# A table of density of states near the Fermi level and formation energy for crystals of space group R3 that contain oxygen

Collected here are the density of states near the Fermi level and formation energy of 9 crystals of space group R3 that contain oxygen, as obtained from PBE calculations in Quantum ESPRESSO.

```
crystal	DOS within 0.2 eV of the Fermi level (states/eV per atom)	formation energy (eV/atom)
CoCuGe2O6	0.602	-1.147
Mn2CoSnO6	0.426	-1.374
LaRuBi2O6	0.505	-1.504
Mn3CrO6	0.471	-1.713
Li2VOsO6	0.562	-1.792
Li2TaOsO6	0.234	-1.985
LaTiBi2O6	0.219	-2.110
Sc2FeNiO6	0.408	-2.223
Sc2MnBiO6	0.402	-2.380
```

- With -1.147 eV/atom, CoCuGe2O6 shows the highest formation energy of the set, whereas Sc2MnBiO6, at -2.380 eV/atom, shows the lowest formation energy.
- In most cases, a crystal with a higher formation energy also has a higher density of states near the Fermi level.
- Mn2CoSnO6 and Li2VOsO6 run against this tendency: the formation energy of Mn2CoSnO6 is higher (-1.374 eV/atom against -1.792 eV/atom), yet its density of states near the Fermi level is lower (0.426 states/eV per atom against 0.562 states/eV per atom).

These calculations leave open whether each crystal can be made. Several may exist only on paper.